Crystals that contain oxygen compared by density and volume per atom

We calculated the density and volume per atom of 10 crystals that contain oxygen with PBE in the unnamed plane-wave code, and the results are listed below. The mean atomic mass is not a result of the calculations. It follows directly from the formula.

```
crystal          density (g/cm³)  volume per atom (Å³)  mean atomic mass (u)
La3O2 (Pm-3m)               6.49                  23.0                    90
LaHfO (P4/mmm)              9.31                  19.8                   111
AsO (Pbcm)                  4.05                  18.6                    45
Ta2Si2O (P4mm)              9.98                  14.4                    87
ZnO (I4cm)                  4.90                  13.8                    41
Lu6ReO12 (R-3)              9.53                  13.1                    75
TaO (Pnna)                 12.55                  13.0                    98
SrTiO3 (I4/mcm)             5.01                  12.2                    37
AlO (P4_2/mmc)              3.19                  11.2                    21
AlBO2 (P4/mmm)              3.17                   9.1                    17
```

The volume per atom ranges from 9.1 Å³ for AlBO2 up to 23.0 Å³ for La3O2. If you sort the crystals by mean atomic mass, the volume per atom generally climbs along with it, if not at every single step. Not every crystal fits, though. TaO has a higher mean atomic mass than AsO (98 u against 45 u), yet a smaller volume per atom (13.0 Å³ against 18.6 Å³).